# Calculated density, mean nearest-neighbour distance and band gap of crystals that contain silver

We calculated the density, mean nearest-neighbour distance and band gap of 14 crystals that contain silver with PBE+D3, using SIESTA, and collected the results in this table. Unlike the other columns, the mean atomic mass is simply worked out from each formula.

| crystal | structure | density (g/cm³) | mean nearest-neighbour distance (Å) | mean atomic mass (u) | band gap (eV) |
|---|---|---|---|---|---|
| In2Ag3BiO6 | C2/m | 7.221 | 2.147 | 71.5 | 1.7 |
| AlAgTe2 | I-42d | 5.261 | 2.679 | 97.5 | 1.3 |
| LiAgF2 | Pmn2_1 | 4.742 | 1.985 | 38.2 | 1.2 |
| BaAg2S2 | P-3m1 | 5.789 | 2.757 | 83.4 | 1.1 |
| InAgP2O6 | C2 | 4.931 | 1.740 | 38.1 | 1.0 |
| AgBiO2 | R-3m | 7.693 | 2.163 | 87.2 | 0.9 |
| AgI | rock salt | 6.872 | 3.050 | 117.4 | 0.8 |
| Zn2GaAgO4 | P2/m | 6.746 | 2.028 | 46.5 | 0.6 |
| InAgI4 | P2/m | 5.585 | 2.974 | 121.7 | 0.5 |
| GaAgTe2 | I-42d | 5.782 | 2.695 | 108.2 | 0.3 |
| InAgO2 | R-3m | 6.885 | 2.134 | 63.7 | 0.2 |
| Cs2AgSbI6 | P4/mmm | 4.667 | 3.239 | 125.7 | 0.0 |
| SrAgAs | P6_3/mmc | 6.041 | 2.868 | 90.1 | 0.0 |
| GaAgBrN | R3m | 6.378 | 2.183 | 67.9 | 0.0 |

There is no clear connection between the mean nearest-neighbour distance and the density for these crystals. AgBiO2 comes out on top for density with 7.693 g/cm³, while Cs2AgSbI6 sits at the bottom with 4.667 g/cm³. The mean density is 6.695 g/cm³ across the 5 crystals that contain oxygen, compared with 5.680 g/cm³ across the others.